Table of calculated maximum shift of a host atom and maximum gap near the Fermi level for point defects in crystals that contain tellurium

The maximum shift of a host atom and maximum gap near the Fermi level reported here for 9 point defects in crystals that contain tellurium are calculated values. They were obtained with GPAW, using LDA.

```
crystal     crystal structure                                                    defect  max. shift of a host atom (Å)  max. gap near the Fermi level (eV)
BaTe                rock salt                          H interstitial, cell of 33 atoms                          0.104                               0.819
Ge2SnTe2Se               P3m1                              Sn vacancy, cell of 23 atoms                          0.240                               0.259
Mg3MnTe4                P-4m2                          H interstitial, cell of 33 atoms                          0.278                               0.964
Ge2TeS                     Cm                Ge vacancy (site 1 of 2), cell of 35 atoms                          0.351                               0.566
InCuTe2                 I-42d                              Cu vacancy, cell of 31 atoms                          0.143                               0.244
Cd6Te2SeS3               P3m1                 S vacancy (site 3 of 3), cell of 35 atoms                          0.890                               0.207
Na2Zn3Te4               P-43m                Na vacancy (site 2 of 2), cell of 35 atoms                          0.373                               0.891
BiSb3Te6                    –  Te-on-Sb antisite (site 1 of 3), sheet, cell of 20 atoms                          0.325                               0.215
ScSnSbTe4                   –                Sn-on-Sb antisite, sheet, cell of 28 atoms                          0.038                               0.527
```

When the crystals are compared by maximum shift of a host atom, no consistent trend in the maximum gap near the Fermi level is observed. Of the crystals listed, the S vacancy in Cd6Te2SeS3 has the largest maximum shift of a host atom (0.890 Å) and the Sn-on-Sb antisite in ScSnSbTe4 the smallest maximum shift of a host atom (0.038 Å).